# Crystals of space group I-42d: calculated refractive indices at 589 nm with excitons

The refractive indices at 589 nm with excitons given here for 8 crystals of space group I-42d were obtained by calculation, with HSE06+BSE as the method and VASP as the code. The structures used here were relaxed beforehand with r2SCAN, a separate method from the one used for the properties. The mean atomic mass is taken from the chemical formula and does not depend on the calculations.

| crystal | mean atomic mass (u) | refractive index at 589 nm, with excitons |
|---|---|---|
| LiGaSe2 | 58.65 | 2.6 |
| LiAlSe2 | 47.97 | 2.4 |
| Mg2SeS | 39.91 | 2.3 |
| LiAlS2 | 24.51 | 2.2 |
| CaSiN2 | 24.04 | 2.3 |
| MgSiN2 | 20.10 | 2.2 |
| BeSiN2 | 16.28 | 2.2 |
| LiBO2 | 12.44 | 1.7 |

For most pairs of crystals in the table, the one whose mean atomic mass is higher also has the higher refractive index at 589 nm with excitons. A counterexample appears with LiAlS2 and CaSiN2: with 24.51 u against 24.04 u, LiAlS2 has the higher mean atomic mass, and still its refractive index at 589 nm with excitons is lower, at 2.2 compared with 2.3. Averaged over the 3 crystals that contain selenium, the refractive index at 589 nm with excitons is 2.4. For the rest of the table the mean is 2.1. Among all entries, LiGaSe2 shows the highest refractive index at 589 nm with excitons and LiBO2 the lowest refractive index at 589 nm with excitons, with values of 2.6 and 1.7 respectively.